## Calculated effective electron mass, band gap and effective hole mass of crystals that contain selenium

This table summarizes effective electron mass, band gap and effective hole mass of 6 crystals that contain selenium, as computed at the r2SCAN+rVV10 level with the unnamed plane-wave code. Geometry relaxation had been carried out with PBE+D3(BJ) before these calculations. Unlike the other columns, the mean atomic mass comes from the formula alone.

```
crystal               electron mass (mₑ)  band gap (eV)  mean atomic mass (u)  hole mass (mₑ)
Ga2TeSe (P3m1)                     0.119           0.51                 86.50           0.177
In4TeSe2S (Cm)                     0.105           0.62                 97.11           0.179
InSe (P-6m2)                       0.100           0.68                 96.90           0.182
W2Mo2SeS7 (Pm)                     0.611           0.85                 71.91           0.684
Ga4TeSe3 (P3m1)                    0.120           0.86                 80.43           0.219
Ga9In3TeSe2S9 (P31m)               0.194           1.44                 64.42           0.392
```

A larger effective hole mass mostly goes with a larger band gap, though not in every case. Compared with Ga4TeSe3, W2Mo2SeS7 has a larger effective hole mass (0.684 mₑ versus 0.219 mₑ) and yet a smaller band gap (0.85 eV versus 0.86 eV). No conclusion on whether these crystals can be made follows from the calculations, and some have never been made.